# On the maximum gap near the Fermi level and substitution energy of point defects in crystals that contain silicon

Calculations with PBEsol in GPAW provide the maximum gap near the Fermi level and substitution energy of 8 point defects in crystals that contain silicon, which are set out in the table below.

```
crystal    crystal structure                      defect  max. gap near the Fermi level (eV)  substitution energy (eV)
HfSiC2                  P3m1  Ga-doped, cell of 36 atoms                                0.57                     1.963
Ti2Si3C5                  Cm   B-doped, cell of 30 atoms                                0.40                     1.671
Si3Ge7                  Imm2  Sb-doped, cell of 30 atoms                                0.29                     0.930
SiGe                     R3m  As-doped, cell of 30 atoms                                0.28                     0.539
MgZnSi2O6                 R3  In-doped, cell of 40 atoms                                3.53                     5.643
Si3N4                  I-43d  Ge-doped, cell of 28 atoms                                3.69                     2.329
ZnSiH2O4                  Pm  Sb-doped, cell of 32 atoms                                1.91                     4.943
Si                   diamond  Sn-doped, cell of 54 atoms                                0.43                     0.612
```

On the whole, crystals with a higher substitution energy also tend to have a larger maximum gap near the Fermi level, although the tendency is not without exceptions. B-doped Ti2Si3C5 runs against this tendency: its substitution energy of 1.671 eV is higher than that of Sn-doped Si (0.612 eV), yet its maximum gap near the Fermi level, 0.40 eV, is smaller than the 0.43 eV found for Sn-doped Si. Of all the crystals listed, Ge-doped Si3N4 shows the largest maximum gap near the Fermi level (3.69 eV), while the smallest maximum gap near the Fermi level belongs to As-doped SiGe (0.28 eV). All defects are treated as neutral, with their energies given for the exchange of atoms with the pure elements.